This table gives elastic constant C11, Debye temperature, minimum optical phonon frequency and bulk modulus for 20 crystals of two elements, all values calculated with PET-OMat-S in UPET 0.3.1.

```
crystal   structure  C11 (GPa)  elastic Debye temperature (K)  min. optical phonon at Γ (cm⁻¹)  bulk modulus (GPa)
CuO        P4_2/mmc      206.8                            304                              166              149.52
Mo3Si         Pm-3n      483.0                            524                              132              242.51
Mg3Bi2        P-3m1       56.0                            161                               51               38.60
CaSn3    Cu3Au type       51.7                            164                              -39               42.82
Sc7V          P-6m2       78.9                            293                               45               55.37
V3Mo5         Im-3m      378.8                            388                              179              228.96
PdS        P4_2/mmc      127.2                            234                              114               95.14
Ta2Mo3         R-3m      344.3                            342                              148              230.34
Si9C            I-4      176.8                            664                              181               99.36
PdRu4         P-3m1      472.2                            449                               41              259.30
RuS2           Pa-3      390.2                            575                              154              163.48
BaB6          Pm-3m      364.7                            791                              179              126.79
Cr3Si         Fm-3m      235.3                            542                              183              159.09
Al2S3          R-3c      172.6                            541                              162               95.98
Mo3Te         Fm-3m      209.3                            207                              -73              175.91
Ta2Nb3         R-3m      196.9                            170                               99              174.18
LuPt5        P6/mmm      271.3                            254                              -33              186.30
Cu3Ag    Cu3Au type      150.5                            287                              119              123.47
Ti3Ge         Pm-3n      192.3                            382                              125              115.36
Fe4C          Pm-3m      314.1                            388                              139              200.46
```

In most cases the minimum optical phonon frequency is higher where the Debye temperature is higher. Mo3Si departs from this: its Debye temperature is higher than that of CuO (524 K against 304 K), yet its minimum optical phonon frequency is lower (132 cm⁻¹ against 166 cm⁻¹). Averaged over the 3 crystals that contain silicon, the minimum optical phonon frequency is 165 cm⁻¹, compared with 93 cm⁻¹ for the rest.

By convention, the table gives imaginary phonon frequencies as negative numbers, and a structure showing one is unstable in this form.